## Calculated longitudinal speeds of sound of crystals that contain gallium

Using SevenNet with SevenNet-0, we computed the longitudinal speeds of sound for a set of 14 crystals that contain gallium, listed in the table that follows. The mean atomic mass listed for each crystal is fixed by its formula and is not an outcome of the calculations.

```
crystal	structure	mean atomic mass (u)	longitudinal speed of sound (km/s)
Zn2Al3GaO8	R-3m	29	7.76
Sc2AlGaSiO8	Cm	26	7.51
Li3AlGa2O6	C2/m	24	6.96
AlGaInN3	P3m1	42	6.92
Nb2GaInO8	P2	42	6.36
Al6Ga2SbP7	Cm	40	6.27
LaYGa2O6	P-3m1	46	6.23
Sc2GaInO6	P1	37	5.97
AlGa2Co3	I4/mmm	57	5.82
Ga3BP4	P-43m	43	5.80
AlGa2P3	I-4m2	43	5.73
GaB3As4	Pmm2	50	5.49
GaFeCo2	Heusler	61	5.35
AlGaIn3P5	Imm2	60	5.00
```

There is a general tendency for a higher longitudinal speed of sound to come with a lower mean atomic mass, with some exceptions. Not every crystal fits, though. AlGaInN3 has a longitudinal speed of sound of 6.92 km/s against 5.97 km/s for Sc2GaInO6, but its mean atomic mass, at 42 u, is higher than the 37 u of Sc2GaInO6.